Here are 11 films that contain oxygen. The columns show band gap and mean nearest-neighbour distance. These are calculated values. The method is PBE, and the program is SIESTA.

| crystal | crystal structure | film | band gap (eV) | mean nearest-neighbour distance (Å) |
|---|---|---|---|---|
| PtIrO4(010) | Cmmm | 9.7 Å | 0.000 | 1.9835 |
| MgZn2CdO4(010) | Amm2 | 4.0 Å | 0.000 | 1.9748 |
| Li8Ag2O5(111) | – | 13 Å, Ag at the surface | 0.000 | 2.0271 |
| Ba6Ca4Pd5O15(100) | – | 10 Å, Ca at the surface | 0.000 | 2.1952 |
| ZnSnO3(100) | C2/m | 12.6 Å | 0.450 | 1.9915 |
| MgZn2O3(001) | Immm | 18.0 Å | 0.849 | 2.1146 |
| Nb2O5(110) | C2/m | 11.0 Å | 2.169 | 1.8555 |
| Ba2LaTaO6(010) | C2/m | 6.1 Å | 2.573 | 2.1541 |
| Sc2O3(0001) | P-3m1 | 11.1 Å | 3.778 | 2.1238 |
| MgO(001) | rock salt | 12.7 Å | 3.795 | 2.1287 |
| BeO(10-10) | wurtzite | 11.7 Å | 6.128 | 1.6112 |

Ba6Ca4Pd5O15(100) has the largest mean nearest-neighbour distance in the table, at 2.1952 Å. BeO(10-10) has the smallest, at 1.6112 Å. Sort the crystals by mean nearest-neighbour distance. The band gap then shows no clear order. Compare MgZn2O3(001) with Sc2O3(0001). The mean nearest-neighbour distance is almost equal, 2.1146 Å against 2.1238 Å. The band gap is not: 0.849 eV against 3.778 eV.